In the table below are the maximum zone-centre phonon frequency without LO shift, minimum optical phonon frequency and density of 6 crystals of three elements. These values were not taken from elsewhere but calculated by us with WC in GPAW.

| crystal | max. phonon at Γ, no LO shift (cm⁻¹) | min. optical phonon at Γ (cm⁻¹) | density (g/cm³) |
|---|---|---|---|
| GaBN2 (R3m) | 1091.51 | 252.2 | 5.10 |
| HgZnTe2 (P3m1) | 173.98 | 25.4 | 6.97 |
| ZnHgSe2 (P3m1) | 208.95 | 29.6 | 6.89 |
| ZrSiS (P4/nmm) | 361.69 | 130.3 | 5.04 |
| Pb4SeS3 (Pm-3m) | 112.93 | 34.0 | 7.90 |
| GaAlSb2 (P-4m2) | 324.44 | 55.5 | 4.90 |

The highest density in the table belongs to Pb4SeS3 (7.90 g/cm³), and the lowest to GaAlSb2 (4.90 g/cm³). The table suggests that a higher density goes, more often than not, with a lower maximum zone-centre phonon frequency without LO shift.

The comparison between GaBN2 and GaAlSb2 runs the other way. Although the density of GaBN2 is higher, at 5.10 g/cm³ against 4.90 g/cm³, its maximum zone-centre phonon frequency without LO shift is higher, at 1091.51 cm⁻¹ against 324.44 cm⁻¹. Although the density of GaBN2 (5.10 g/cm³) is very close to that of ZrSiS (5.04 g/cm³), the two differ clearly in maximum zone-centre phonon frequency without LO shift, with 1091.51 cm⁻¹ against 361.69 cm⁻¹.